For 18 films that contain germanium, we calculated the minimum direct gap, electron affinity and ionisation energy with HSE06@PBE, using GPAW, and collect the results in the following table. We did not relax the structures again. They had already been relaxed with PBE.

```json
[
  {"crystal": "BaGeF6(11-20)", "crystal structure": "R-3m", "film": "11.2 Å", "minimum direct gap (eV)": 7.880, "electron affinity (eV)": 2.990, "ionisation energy (eV)": 10.9},
  {"crystal": "RbKGeF6(11-20)", "crystal structure": "P3m1", "film": "8.8 Å", "minimum direct gap (eV)": 7.531, "electron affinity (eV)": 2.305, "ionisation energy (eV)": 9.8},
  {"crystal": "SiGeO4(100)", "crystal structure": "Cmmm", "film": "9.2 Å", "minimum direct gap (eV)": 4.222, "electron affinity (eV)": 4.986, "ionisation energy (eV)": 9.2},
  {"crystal": "GeO2(100)", "crystal structure": "rutile", "film": "6.7 Å", "minimum direct gap (eV)": 3.846, "electron affinity (eV)": 6.019, "ionisation energy (eV)": 9.8},
  {"crystal": "SiGeN2O(010)", "crystal structure": "Cc", "film": "8.5 Å", "minimum direct gap (eV)": 3.631, "electron affinity (eV)": 3.875, "ionisation energy (eV)": 7.5},
  {"crystal": "In2Ge2O7(110)", "crystal structure": "C2/m", "film": "5.3 Å", "minimum direct gap (eV)": 3.334, "electron affinity (eV)": 5.589, "ionisation energy (eV)": 8.8},
  {"crystal": "GeSnO4(010)", "crystal structure": "Pmn2_1", "film": "9.3 Å", "minimum direct gap (eV)": 3.003, "electron affinity (eV)": 6.482, "ionisation energy (eV)": 9.5},
  {"crystal": "Si3Ge(11-20)", "crystal structure": "R3m", "film": "3.9 Å, H-capped", "minimum direct gap (eV)": 2.838, "electron affinity (eV)": 2.656, "ionisation energy (eV)": 5.5},
  {"crystal": "ZnGeO3(11-20)", "crystal structure": "R3c", "film": "10.2 Å", "minimum direct gap (eV)": 2.664, "electron affinity (eV)": 5.731, "ionisation energy (eV)": 8.4},
  {"crystal": "Si4Ge(100)", "crystal structure": "C2/m", "film": "5.6 Å, H-capped", "minimum direct gap (eV)": 2.625, "electron affinity (eV)": 2.997, "ionisation energy (eV)": 5.6},
  {"crystal": "GeSnN2(010)", "crystal structure": "Ima2", "film": "3.9 Å", "minimum direct gap (eV)": 2.128, "electron affinity (eV)": 3.619, "ionisation energy (eV)": 5.5},
  {"crystal": "Si2Ge3Sn(100)", "crystal structure": "Pmn2_1", "film": "8.2 Å, H-capped", "minimum direct gap (eV)": 1.883, "electron affinity (eV)": 3.119, "ionisation energy (eV)": 5.0},
  {"crystal": "GeSe2(100)", "crystal structure": "Fdd2", "film": "6.9 Å", "minimum direct gap (eV)": 1.805, "electron affinity (eV)": 4.009, "ionisation energy (eV)": 5.8},
  {"crystal": "Ge2Sn2Te3Se(010)", "crystal structure": "Cm", "film": "8.6 Å", "minimum direct gap (eV)": 1.144, "electron affinity (eV)": 3.806, "ionisation energy (eV)": 4.8},
  {"crystal": "GeSn2Te2Se(010)", "crystal structure": "P2_1/m", "film": "8.7 Å", "minimum direct gap (eV)": 1.080, "electron affinity (eV)": 3.847, "ionisation energy (eV)": 4.8},
  {"crystal": "Ge2SnTe3(010)", "crystal structure": "Cm", "film": "8.6 Å", "minimum direct gap (eV)": 1.023, "electron affinity (eV)": 3.919, "ionisation energy (eV)": 4.9},
  {"crystal": "SiGe2(001)", "crystal structure": "Cmcm", "film": "13.1 Å, H-capped", "minimum direct gap (eV)": 0.907, "electron affinity (eV)": 3.696, "ionisation energy (eV)": 4.6},
  {"crystal": "Mg4SiGe(11-20)", "crystal structure": "R-3m", "film": "9.0 Å", "minimum direct gap (eV)": 0.891, "electron affinity (eV)": 3.131, "ionisation energy (eV)": 4.0}
]
```

The minimum direct gap is largest for BaGeF6(11-20) (7.880 eV) and smallest for Mg4SiGe(11-20) (0.891 eV). In most cases, a larger minimum direct gap goes together with a higher ionisation energy. Si3Ge(11-20) is an exception to this trend: its minimum direct gap is larger than that of GeSe2(100) (2.838 eV against 1.805 eV), yet its ionisation energy is lower (5.5 eV against 5.8 eV). For the 3 crystals that contain tellurium, the mean minimum direct gap comes to 1.082 eV. The other crystals give a mean of 3.279 eV.